## Crystals of three elements, minimum direct gap and density

Listed below are the minimum direct gap and density of 13 crystals of three elements, as calculated with r2SCAN+D3(BJ)-ATM in the unnamed code.

\begin{tabular}{lrrr}
\hline
crystal & structure & minimum direct gap (eV) & density (g/cm³) \\
\hline
In7As6P & R3 & 0.28 & 5.5 \\
Lu2Zr2O7 & Fd-3m & 2.88 & 7.7 \\
MgGeP2 & I-42d & 1.70 & 3.0 \\
SrCa4O5 & C2/m & 4.35 & 3.8 \\
Al7AsP6 & Cm & 2.13 & 2.6 \\
HfTiO4 & I-4m2 & 2.93 & 6.4 \\
GaAlSb2 & P3m1 & 0.56 & 4.9 \\
MoSeS & P6\_3mc & 1.62 & 5.9 \\
Zr4TiO10 & Immm & 2.30 & 6.0 \\
Na5LiC6 & Imm2 & 3.77 & 1.6 \\
ScGaO3 & R3c & 4.80 & 5.1 \\
H3C4S & P2\_1/c & 2.81 & 1.5 \\
NaYO2 & R-3m & 5.25 & 4.4 \\
\hline
\end{tabular}

There is no clear connection between the minimum direct gap and the density of these crystals. Averaged over the 6 crystals that contain oxygen, the minimum direct gap is 3.75 eV. For the remaining crystals the mean is 1.84 eV. Of all crystals here, In7As6P comes out with the smallest minimum direct gap, 0.28 eV. At the other end is NaYO2, with 5.25 eV.